### Computed formation energy, density of states near the Fermi level and density for crystals of space group Pmm2 that contain palladium

The values in the table below are the formation energy, density of states near the Fermi level and density of 8 crystals of space group Pmm2 that contain palladium, calculated with PBE using the unnamed code. PBE usually gives volumes slightly larger than measured, and so densities that are slightly too low.

```
crystal     formation energy (eV/atom)  DOS within 0.2 eV of the Fermi level (states/eV per atom)  density (g/cm³)
BaPd2BiSb                      −0.7155                                                        0.6            8.681
Li3Al2Pd3                      −0.5113                                                        0.4            5.690
Mg3Al2Pd3                      −0.4806                                                        0.3            5.611
CuPd5Sn2                       −0.4308                                                        0.4           10.707
Pd2SiGe                        −0.3246                                                        0.4            7.716
Al2Cd3Pd3                      −0.3229                                                        0.3            8.572
Ag5PdSn2                       −0.1016                                                        0.3            9.744
In2CuAg4Pd                     −0.0941                                                        0.3            9.722
```

The formation energy ranges from −0.7155 eV/atom for BaPd2BiSb up to −0.0941 eV/atom for In2CuAg4Pd. The formation energy tends to move opposite to the density of states near the Fermi level, in the sense that crystals whose density of states near the Fermi level is higher mostly have a lower formation energy. Pd2SiGe and Mg3Al2Pd3 go against the trend. With a density of states near the Fermi level of 0.4 states/eV per atom, Pd2SiGe lies above Mg3Al2Pd3 at 0.3 states/eV per atom, while its formation energy is higher, at −0.3246 eV/atom against −0.4806 eV/atom.